The volume per atom and density given here for 9 crystals that contain silicon were obtained by calculation, with PBE as the method and the unnamed code as the code. The mean atomic mass listed here is derived from the formula, not computed by the workflow.

```
crystal   structure  volume per atom (Å³)  mean atomic mass (u)  density (g/cm³)
Hf2SiO6      I4/mmm                  10.2                    53              8.7
Cr2MoSi6       C222                  12.5                    41              5.4
FeSi      rock salt                  13.1                    42              5.3
WSi4           Ccce                  14.9                    59              6.6
SiGe3        P4/mmm                  18.4                    61              5.5
Hf2SiO6        C222                  20.9                    53              4.2
Si4Cl        P4/mmm                  22.4                    30              2.2
Si3Br2       P4/mbm                  24.2                    49              3.3
Si2Br        P3_121                  31.3                    45              2.4
```

In general, a higher density goes along with a smaller volume per atom in these crystals, with some exceptions. One exception is WSi4 compared with Cr2MoSi6. Although the density of WSi4 is higher, at 6.6 g/cm³ against 5.4 g/cm³, its volume per atom of 14.9 Å³ is larger than the 12.5 Å³ of Cr2MoSi6. The atoms of WSi4 take up more room than those of Cr2MoSi6, yet WSi4 is denser. The reason lies in their mass, since the mean atomic mass is 59 u for WSi4 and only 41 u for Cr2MoSi6, and density follows from mass divided by volume per atom. Looking at the volume per atom column, Si2Br stands at the top with 31.3 Å³, whereas Hf2SiO6 (I4/mmm), at 10.2 Å³, has the smallest volume per atom of the table.